For this exercise I calculated the bulk moduli of 8 crystals that contain gallium with r2SCAN, running GPAW 26.7.0, and collected the results in the table below. I did not calculate the mean atomic mass. It comes directly from the chemical formula.

| crystal | mean atomic mass (u) | bulk modulus (GPa) |
|---|---|---|
| Al3GaSb4 (P-43m) | 79.71 | 55.6 |
| GaInSe2 (P4/mmm) | 85.62 | 61.3 |
| GaCo (CsCl type) | 64.33 | 216.2 |
| GaInTe2 (P4/mmm) | 109.94 | 48.1 |
| Ga2AgAsS2 (I-4m2) | 64.39 | 70.0 |
| NaGa2TlTe4 (I422) | 109.65 | 25.0 |
| LiGaGe (half-Heusler) | 49.76 | 57.1 |
| GaSb (zinc blende) | 95.74 | 54.6 |

The bulk modulus ranges from 25.0 GPa for NaGa2TlTe4 up to 216.2 GPa for GaCo. I see a tendency for bulk modulus and mean atomic mass to move in opposite directions, with some exceptions. Compare Ga2AgAsS2 with LiGaGe: with bulk modulus values of 70.0 GPa and 57.1 GPa, the bulk modulus of Ga2AgAsS2 is higher. Its mean atomic mass, however, is higher, at 64.39 u against 49.76 u.